**Crystals that contain hafnium: maximum atomic spin moments**

The table lists the maximum atomic spin moments of 14 crystals that contain hafnium, as calculated with PBEsol in Quantum ESPRESSO. The crystal structures were relaxed with PBE before these calculations. The mean atomic mass column follows directly from the formula, not from the calculations.

```json
[
  {"crystal": "HfCdCu2O4 (P-3m1)", "mean atomic mass (u)": 60.25, "max. spin moment of an atom (μB)": 0.00},
  {"crystal": "Hf2TiNbO8 (P-4m2)", "mean atomic mass (u)": 52.15, "max. spin moment of an atom (μB)": 0.00},
  {"crystal": "HfTi2NbO8 (Pm)", "mean atomic mass (u)": 41.26, "max. spin moment of an atom (μB)": 0.20},
  {"crystal": "HfTi2NbO8 (P-4m2)", "mean atomic mass (u)": 41.26, "max. spin moment of an atom (μB)": 0.23},
  {"crystal": "HfTi2VO8 (Cm)", "mean atomic mass (u)": 37.76, "max. spin moment of an atom (μB)": 0.68},
  {"crystal": "Hf2TiVO8 (Pm)", "mean atomic mass (u)": 48.65, "max. spin moment of an atom (μB)": 0.69},
  {"crystal": "Hf2TiVO8 (P-42m)", "mean atomic mass (u)": 48.65, "max. spin moment of an atom (μB)": 0.75},
  {"crystal": "HfVO4 (P2_1)", "mean atomic mass (u)": 48.90, "max. spin moment of an atom (μB)": 0.78},
  {"crystal": "HfTi2VO8 (Pmmm)", "mean atomic mass (u)": 37.76, "max. spin moment of an atom (μB)": 0.80},
  {"crystal": "HfVO4 (Cmmm)", "mean atomic mass (u)": 48.90, "max. spin moment of an atom (μB)": 0.83},
  {"crystal": "ZrHfV2O8 (C222)", "mean atomic mass (u)": 41.63, "max. spin moment of an atom (μB)": 0.84},
  {"crystal": "Zr2HfVN4 (P4mm)", "mean atomic mass (u)": 58.49, "max. spin moment of an atom (μB)": 1.17},
  {"crystal": "ZrHfTi2Cr2N6 (C2)", "mean atomic mass (u)": 46.12, "max. spin moment of an atom (μB)": 2.07},
  {"crystal": "BaHfFe2O6 (R3)", "mean atomic mass (u)": 52.35, "max. spin moment of an atom (μB)": 3.55}
]
```

For these crystals, the maximum atomic spin moment shows no clear dependence on the mean atomic mass.